Calculated minimum direct gap, ionisation energy and electron affinity of films that contain titanium

The following table holds calculated minimum direct gap, ionisation energy and electron affinity for 7 films that contain titanium. We run all calculations with HSEsol in VASP. All structures come from a prior relaxation with PBE.

```
crystal        crystal structure    film  minimum direct gap (eV)  ionisation energy (eV)  electron affinity (eV)
TiO2(001)               P4_2/mnm   5.9 Å                      4.2                     8.0                   3.767
CaTi2O5(010)                Pmmn  17.6 Å                      4.9                     7.8                   3.385
TiPtSi(110)         half-Heusler   8.3 Å                      0.5                     4.5                   3.993
ZrTiO4(001)                 P2/c   7.7 Å                      4.0                     7.3                   3.318
Rb2TiCl6(111)              Fm-3m   5.9 Å                      3.6                     7.8                   4.170
TiSiO4(100)               Pmn2_1   8.5 Å                      3.7                     7.4                   3.705
HfTiO4(100)               Pmn2_1   5.9 Å                      5.7                     8.8                   3.030
```

At the top of the range for ionisation energy stands HfTiO4(100) with 8.8 eV. At the bottom stands TiPtSi(110) with 4.5 eV. Crystals with a higher ionisation energy mostly have a larger minimum direct gap as well. The tendency does not hold for Rb2TiCl6(111) and ZrTiO4(001). With 7.8 eV against 7.3 eV, Rb2TiCl6(111) has the higher ionisation energy, yet its minimum direct gap (3.6 eV) is smaller than that of ZrTiO4(001) (4.0 eV).